## Crystals of space group P-1 and their mean nearest-neighbour distance and formation energy

Listed here are 8 crystals of space group P-1 with their mean nearest-neighbour distance and formation energy. All values were calculated with r2SCAN in VASP 6.6.1.

| crystal | mean nearest-neighbour distance (Å) | formation energy (eV/atom) |
|---|---|---|
| Ba2LaRuO6 | 2.1603 | -2.7084 |
| HfSiGeSnO8 | 1.8605 | -2.5218 |
| Al2SiO5 | 1.7175 | -3.2608 |
| LaYH2O4 | 1.6305 | -2.8544 |
| CuWS4 | 2.2338 | -0.3549 |
| CuWSe4 | 2.4040 | -0.1525 |
| ZrHfSn2O8 | 2.0673 | -2.8293 |
| CuWO4 | 1.8595 | -1.7995 |

- The mean nearest-neighbour distance ranges from 1.6305 Å for LaYH2O4 to 2.4040 Å for CuWSe4.
- On the whole, the mean nearest-neighbour distance follows the formation energy, with a higher formation energy usually accompanied by a larger mean nearest-neighbour distance.
- One case against the tendency: CuWO4, with a higher formation energy than Ba2LaRuO6 (-1.7995 eV/atom against -2.7084 eV/atom), has a mean nearest-neighbour distance of 1.8595 Å, which is smaller than the 2.1603 Å of Ba2LaRuO6.
- With almost equal formation energy, -2.8544 eV/atom for LaYH2O4 and -2.8293 eV/atom for ZrHfSn2O8, the two differ clearly in mean nearest-neighbour distance: 1.6305 Å against 2.0673 Å.